### Lattice parameter c, longitudinal speed of sound and minimum optical phonon frequency across crystals of space group C222 that contain silicon

Below are 14 crystals of space group C222 that contain silicon. For each, lattice parameter c, longitudinal speed of sound and minimum optical phonon frequency were computed with PET-OMAD-S in UPET.

```
crystal,c (Å),longitudinal speed of sound (km/s),min. optical phonon at Γ (cm⁻¹)
TiV2Si6,6.3642,8.4,138.47
Si3GeC2,4.7843,8.6,143.17
TiTa2Si6,6.5251,6.5,112.15
HfTa2Si6,6.6253,6.0,102.60
NbV2Si6,6.4058,8.2,157.62
HfW2Si6,6.5622,6.1,122.50
Ta2NbSi6,6.5561,6.5,121.70
Ti2TaSi6,6.5055,7.1,109.56
HfMo2Si6,6.5442,6.9,132.15
WMo2Si6,6.5794,7.1,159.91
W2MoSi6,6.5934,6.7,145.07
TiNb2Si6,6.5395,7.6,132.80
HfV2Si6,6.4545,7.2,120.87
HfNb2Si6,6.6356,6.7,114.32
```

The highest longitudinal speed of sound belongs to Si3GeC2 (8.6 km/s), and the lowest longitudinal speed of sound to HfTa2Si6 (6.0 km/s). Where the lattice parameter c is larger, the longitudinal speed of sound is mostly lower. One exception is WMo2Si6. Its lattice parameter c is larger than that of TiTa2Si6, 6.5794 Å against 6.5251 Å. Yet its longitudinal speed of sound is higher, 7.1 km/s against 6.5 km/s. HfNb2Si6 and HfW2Si6 likewise go against the tendency. With 6.6356 Å, HfNb2Si6 has the larger lattice parameter c of the two. HfW2Si6 has 6.5622 Å. Yet the longitudinal speed of sound of HfNb2Si6, 6.7 km/s, is higher than that of HfW2Si6, 6.1 km/s. Going down a group gives TiV2Si6 8.4 km/s, TiNb2Si6 7.6 km/s, TiTa2Si6 6.5 km/s. The longitudinal speed of sound goes down every time. The mean longitudinal speed of sound is 7.9 km/s for the 3 crystals that contain vanadium, and 6.9 km/s for the rest. HfW2Si6 and TiNb2Si6 match in lattice parameter c (6.5622 Å, 6.5395 Å) but not in longitudinal speed of sound (6.1 km/s, 7.6 km/s).